Listed below are the ionisation energy, electron affinity and minimum direct gap of 10 films that contain sulfur. All values were calculated at the PBEsol level, with CP2K used throughout. Prior to these calculations, the structures were relaxed with r2SCAN.

```
crystal             crystal structure    film  ionisation energy (eV)  electron affinity (eV)  minimum direct gap (eV)
TiSnS4(110)                      Imma  10.0 Å                   6.365                   5.529                     0.84
ZnCd2Hg3Te3S3(010)                 Cm  13.0 Å                   5.218                   4.702                     0.52
RuS2(001)                        Pa-3  11.2 Å                   5.140                   4.273                     0.99
Ga4CdBi4S(010)                    R3m   6.6 Å                   4.390                   4.240                     0.42
OsS2(001)                        Pa-3   8.4 Å                   4.664                   4.095                     0.57
Zn4SeS3(11-20)                   P3m1   9.6 Å                   5.931                   3.708                     2.22
Zn3SeS2(11-20)                   P3m1   5.8 Å                   5.900                   3.668                     2.23
MgZn4S5(11-20)                    R3m   5.8 Å                   6.157                   3.510                     2.65
CuAgS(010)                       Pnma   4.0 Å                   5.448                   3.102                     2.43
KLuS2(11-20)                     R-3m   6.0 Å                   4.181                   2.324                     1.86
```

A tendency is observed for the electron affinity to be smaller where the minimum direct gap is larger. TiSnS4(110) goes against this: its minimum direct gap is larger than that of Ga4CdBi4S(010) (0.84 eV against 0.42 eV), yet its electron affinity is larger (5.529 eV against 4.240 eV). The largest minimum direct gap in the table is found for MgZn4S5(11-20) (2.65 eV), and the smallest for Ga4CdBi4S(010) (0.42 eV).